For 10 crystals of space group Cmmm that contain oxygen, the minimum direct gap, formation energy, lattice parameter a and effective hole mass were computed with LDA using SIESTA 5.4.2, and the results are given in the table.

```
crystal     minimum direct gap (eV)  formation energy (eV/atom)  a (Å)  hole mass (mₑ)
YNbO4                          2.34                       −3.44   6.85           2.047
HfSnO4                         2.10                       −2.94   6.73           1.637
ScNbO4                         2.10                       −3.57   6.59           1.950
ZrGeO4                         1.17                       −2.82   6.50           1.628
HfGeO4                         1.41                       −2.90   6.47           1.613
HfSiO4                         1.67                       −3.40   6.28           1.608
SiGe2SnO8                      1.67                       −2.32   6.19           1.404
ZrTi2Pb3O9                     2.06                       −2.75   5.61           0.444
HfTi2Pb3O9                     2.07                       −2.79   5.59           0.433
Ti2SnPb3O9                     2.39                       −2.36   5.59           0.472
```

Of the crystals listed, YNbO4 has the largest effective hole mass, at 2.047 mₑ, and HfTi2Pb3O9 has the smallest, at 0.433 mₑ. There is a general tendency for the lattice parameter a to be larger when the effective hole mass is larger. The tendency does not hold for ScNbO4 and HfSnO4: ScNbO4 has the larger effective hole mass of the two, 1.950 mₑ against 1.637 mₑ, but its lattice parameter a, 6.59 Å, is smaller than that of HfSnO4, 6.73 Å. Averaged over the 3 crystals that contain lead, the effective hole mass is 0.450 mₑ. The remaining crystals give a mean of 1.698 mₑ.